### A survey of crystals that contain magnesium by calculated extinction coefficient at 589 nm, formation energy and refractive index at 589 nm

For 17 crystals that contain magnesium, the extinction coefficient at 589 nm, formation energy and refractive index at 589 nm listed here were calculated with HSE06, using VASP 6.6.1.

| crystal | extinction coefficient at 589 nm | formation energy (eV/atom) | refractive index at 589 nm |
|---|---|---|---|
| MgAs3P (Pc) | 0.297 | -0.31 | 3.665 |
| MgAs2P2 (P2_1/c) | 0.185 | -0.31 | 3.489 |
| MgAs4 (P2_1/c) | 0.374 | -0.31 | 3.776 |
| Mg3BeGe4P8 (C2) | 0.010 | -0.33 | 3.134 |
| MgP4 (P2_1/c) | 0.071 | -0.38 | 3.215 |
| Mg2SiSnAs4 (I-4) | 0.102 | -0.41 | 3.431 |
| MgSiAs2 (I-42d) | 0.001 | -0.41 | 3.174 |
| Mg2HgAs2 (P3m1) | 1.135 | -0.42 | 4.320 |
| MgGe2SeS2 (I4/mmm) | 2.340 | -0.55 | 4.816 |
| MgCuAgSiSe4 (I-4) | 0.074 | -0.66 | 2.593 |
| MgSn2SeS2 (I4/mmm) | 0.877 | -0.69 | 4.009 |
| Mg2GaAgS4 (I-42m) | 0.000 | -1.09 | 2.198 |
| Mg3ZnSe4 (P-43m) | 0.000 | -1.27 | 2.229 |
| Mg3ZnSe2S2 (Cmm2) | 0.000 | -1.32 | 2.154 |
| Mg3ZnS4 (P-43m) | 0.000 | -1.39 | 2.074 |
| Mg4ZnHgO6 (P-3m1) | 0.000 | -2.10 | 1.966 |
| Mg5ZnO6 (P-6m2) | 0.000 | -2.58 | 1.652 |

With 4.816, MgGe2SeS2 has the highest refractive index at 589 nm in the table, and Mg5ZnO6 has the lowest, at 1.652. Where the refractive index at 589 nm is higher, the extinction coefficient at 589 nm is usually higher too. For MgSiAs2, the refractive index at 589 nm of 3.174 exceeds the 2.593 of MgCuAgSiSe4, yet its extinction coefficient at 589 nm is lower, 0.001 against 0.074, contrary to the trend. The 5 crystals that contain zinc have a mean refractive index at 589 nm of 2.015, the others one of 3.485. As with any calculations of this type, they do not establish that all of these crystals can be made, and some exist only on paper.